### Crystals of space group P3m1: density and net spin moment per atom

For 14 crystals of space group P3m1, the density and net spin moment per atom were calculated with PBEsol using GPAW, and the results are collected in the table below.

```
crystal         density (g/cm³)  net moment per atom (μB)
ZnCuO2                      5.8                     0.024
CeYO3                       6.5                     0.200
TiMo3CN3                    8.2                     0.071
Co4PtRu2Si2Ge2              9.7                     0.055
NiCu                        9.3                     0.212
Co7Cu2Ag3                   9.7                     0.977
MnCr2CoGe2                  8.4                     0.698
NiIr                       16.6                     0.116
Co5Ru2Si2Ge2                8.5                     0.205
MnCd3As2I2                  5.2                     0.622
MnHgTeSe                    6.6                     1.248
Co7Ag2Sn3                   9.8                     0.689
ZnCoO2                      5.6                     0.725
TiAlCo8Mo2                  8.7                     0.357
```

In terms of net spin moment per atom, MnHgTeSe (1.248 μB) and ZnCuO2 (0.024 μB) mark the two ends of the range. In this table the density and the net spin moment per atom vary without any obvious connection to one another. Although the density of Co4PtRu2Si2Ge2 (9.7 g/cm³) is close to that of Co7Ag2Sn3 (9.8 g/cm³), their net spin moments per atom differ markedly: 0.055 μB against 0.689 μB.